## Computed distance to the site's neighbours and substitution energy for molybdenum-doped crystals

We ran PET-OMat-S in UPET on 18 molybdenum-doped crystals. What came out is the distance to the site's neighbours and substitution energy you see in the table.

```
crystal   crystal structure                             defect  mean distance to neighbours (Å)  substitution energy (eV)
WB2                P6_3/mmc         Mo-doped, cell of 48 atoms                             2.35                     -0.40
ZrTiN2                 Amm2         Mo-doped, cell of 24 atoms                             2.25                      2.75
NbN                 WC type         Mo-doped, cell of 36 atoms                             2.21                      1.41
ZrTi3N4                Cmmm         Mo-doped, cell of 32 atoms                             2.20                      2.59
MgTaZnRe              F-43m         Mo-doped, cell of 32 atoms                             2.80                      0.63
WS2                       –  Mo-doped, sheet, cell of 36 atoms                             2.42                     -0.21
Ti2CrN3               P-3m1         Mo-doped, cell of 24 atoms                             2.16                      2.92
Mn2AlB2                Cmmm         Mo-doped, cell of 25 atoms                             2.24                      0.48
HfCo2           cubic Laves         Mo-doped, cell of 24 atoms                             2.45                      0.60
NbCr2           cubic Laves         Mo-doped, cell of 24 atoms                             2.53                      0.31
NbCu3Se4              P-43m         Mo-doped, cell of 32 atoms                             2.42                      1.43
VWN2                   Pmm2         Mo-doped, cell of 32 atoms                             2.16                     -0.30
TaNbN                  P3m1         Mo-doped, cell of 27 atoms                             2.17                      0.98
OsB2                   Pmmn         Mo-doped, cell of 24 atoms                             2.25                     -0.70
TiSb2                I4/mcm         Mo-doped, cell of 24 atoms                             2.91                      1.38
NbAs                 I4_1md         Mo-doped, cell of 36 atoms                             2.61                      1.00
Cu                      fcc         Mo-doped, cell of 27 atoms                             2.59                      1.94
MnNi3            Cu3Au type         Mo-doped, cell of 32 atoms                             2.52                      0.13
```

For the substitution energy, the two ends are Mo-doped Ti2CrN3 at 2.92 eV and Mo-doped OsB2 at -0.70 eV. The distance to the site's neighbours doesn't tell you much about the substitution energy here. They aren't related in any clear way. Here's a pair worth a look. Distance to the site's neighbours: 2.25 Å for Mo-doped ZrTiN2, 2.24 Å for Mo-doped Mn2AlB2. Close. Substitution energy: 2.75 eV and 0.48 eV. Not close. Split the table. The 4 crystals that contain titanium have a mean substitution energy of 2.41 eV. The others have 0.52 eV.

A note on the defects. They are neutral. The energies refer to exchange of atoms with the pure elements.